### Results for point defects in crystals that contain aluminium: maximum atomic spin moment, maximum gap near the Fermi level and substitution energy

Below you will find maximum atomic spin moment, maximum gap near the Fermi level and substitution energy of 8 point defects in crystals that contain aluminium. The numbers come from PBE calculations run in VASP.

| crystal | crystal structure | defect | max. spin moment of an atom (μB) | max. gap near the Fermi level (eV) | substitution energy (eV) |
|---|---|---|---|---|---|
| Al2O3 | R-3c | Zn-doped, cell of 40 atoms | 0.109 | 5.2 | 6.10 |
| ScAlO3 | R32 | N-doped, cell of 40 atoms | 0.484 | 3.0 | 5.56 |
| GaAl3N4 | Pm | C-doped, cell of 32 atoms | 0.282 | 2.7 | 4.38 |
| ScAlGa2N4 | P-42m | Co-doped, cell of 32 atoms | 2.563 | 0.6 | 4.35 |
| ScAl3N4 | Cm | Ca-doped, cell of 32 atoms | 0.356 | 2.5 | 3.89 |
| Al2GaInP4 | P-42m | Pb-doped, cell of 32 atoms | 0.104 | 0.9 | 1.75 |
| AlBi3O6 | R3 | Sn-doped, cell of 30 atoms | 0.274 | 1.1 | 0.34 |
| Al3InN4 | Pm-3m | Ti-doped, cell of 32 atoms | 0.711 | 1.9 | −4.25 |

The highest substitution energy in the table belongs to Zn-doped Al2O3, at 6.10 eV, and the lowest to Ti-doped Al3InN4, at −4.25 eV. Sorting by substitution energy mostly sorts by maximum gap near the Fermi level as well: crystals with a higher substitution energy generally show a larger maximum gap near the Fermi level. Co-doped ScAlGa2N4 goes against this: its substitution energy is higher than that of Ti-doped Al3InN4 (4.35 eV against −4.25 eV), yet its maximum gap near the Fermi level is smaller (0.6 eV against 1.9 eV). For C-doped GaAl3N4 and Co-doped ScAlGa2N4 the substitution energy is almost equal (4.38 eV vs. 4.35 eV), whereas the maximum gap near the Fermi level is clearly different (2.7 eV vs. 0.6 eV).

The defects are neutral, and their energies are for atoms exchanged with the pure elements.